I calculated the density of states near the Fermi level, net spin moment per atom and formation energy of 13 crystals that contain cadmium with PBE, using GPAW, and collected the results in the table below. The mean atomic mass follows from the chemical formula alone, so it is not a computed result.

```
crystal     structure  mean atomic mass (u)  DOS within 0.2 eV of the Fermi level (states/eV per atom)  net moment per atom (μB)  formation energy (eV/atom)
CdCo2Hg       Heusler                107.72                                                        1.9                     0.000                        0.49
CdFe2Hg       Heusler                106.17                                                        1.8                     0.000                        0.54
Mn2CdHg       Heusler                105.72                                                        0.6                     0.000                        0.29
MnCdTe2        P4/mmm                105.64                                                        0.3                     1.197                       −0.12
Cd3CoAgRu3       P4mm                100.91                                                        1.1                     0.340                        0.34
CdNiAg3Se4      P-43m                 90.07                                                        0.7                     0.122                       −0.06
MnCdNiAg         P4mm                 83.48                                                        0.6                     1.004                        0.23
Mn2CdFe4Pb       R-3m                 81.61                                                        1.2                     1.833                        0.45
AlCdCoRu         P4mm                 74.85                                                        1.0                     0.307                       −0.06
Mn2CdFe4Sn       R-3m                 70.55                                                        1.3                     1.762                        0.29
MnCdAsCl          R3m                 69.43                                                        0.4                     1.151                       −0.22
CdFe4PbB4        Cmmm                 58.62                                                        0.6                     0.447                        0.01
Mn2ZnCdO4      P4/mmm                 43.96                                                        0.1                     1.238                       −1.09
```

I split the table into the 7 crystals that contain manganese and the others. The mean net spin moment per atom is 1.169 μB for the first group and 0.203 μB for the second. As a rule, the mean atomic mass is lower where the net spin moment per atom is larger, though not in every case. This does not hold for MnCdTe2 and AlCdCoRu: MnCdTe2 has the larger net spin moment per atom of the two, 1.197 μB against 0.307 μB, and still the higher mean atomic mass, 105.64 u against 74.85 u. Mn2CdFe4Pb is a further exception when compared with CdFe4PbB4. Its net spin moment per atom of 1.833 μB is larger than the 0.447 μB of CdFe4PbB4, and still its mean atomic mass of 81.61 u is higher than the 58.62 u of CdFe4PbB4.